Crystals of space group Cm: calculated mean nearest-neighbour distance, minimum optical phonon frequency and maximum zone-centre phonon frequency without LO shift

We report the mean nearest-neighbour distance, minimum optical phonon frequency and maximum zone-centre phonon frequency without LO shift of 13 crystals of space group Cm. Every value results from a calculation with SevenNet-l3i5 in SevenNet 0.13.0.

| crystal | mean nearest-neighbour distance (Å) | min. optical phonon at Γ (cm⁻¹) | max. phonon at Γ, no LO shift (cm⁻¹) |
|---|---|---|---|
| AlGaIn3P3N2 | 2.168 | 57.28 | 559 |
| Al3Ga2InSb6 | 2.705 | 41.07 | 273 |
| Zr2Si2SO7 | 1.757 | 85.44 | 964 |
| MgZn2Cd3O6 | 2.072 | 44.05 | 518 |
| Bi2TeC | 2.659 | 55.86 | 400 |
| Al5CuIr | 2.585 | 93.84 | 395 |
| Al4GaInN6 | 1.925 | 110.91 | 750 |
| Mg3Pb3Se2S4 | 2.737 | 31.07 | 246 |
| Al2In4Sb3N3 | 2.249 | 23.19 | 690 |
| MgCd2Cu2HgO6 | 2.068 | 25.33 | 484 |
| ZnSnO3 | 1.991 | 64.64 | 644 |
| Mg4TeSeS2 | 2.534 | 51.11 | 321 |
| AlIn5N6 | 2.085 | 87.34 | 605 |

A larger mean nearest-neighbour distance mostly goes with a lower maximum zone-centre phonon frequency without LO shift in this set. Compared with MgCd2Cu2HgO6, Al2In4Sb3N3 has a larger mean nearest-neighbour distance (2.249 Å against 2.068 Å), yet a higher maximum zone-centre phonon frequency without LO shift (690 cm⁻¹ against 484 cm⁻¹), contrary to the trend. We split the table into the 4 crystals that contain magnesium and the others. Their mean maximum zone-centre phonon frequency without LO shift is 392 cm⁻¹ and 587 cm⁻¹, respectively.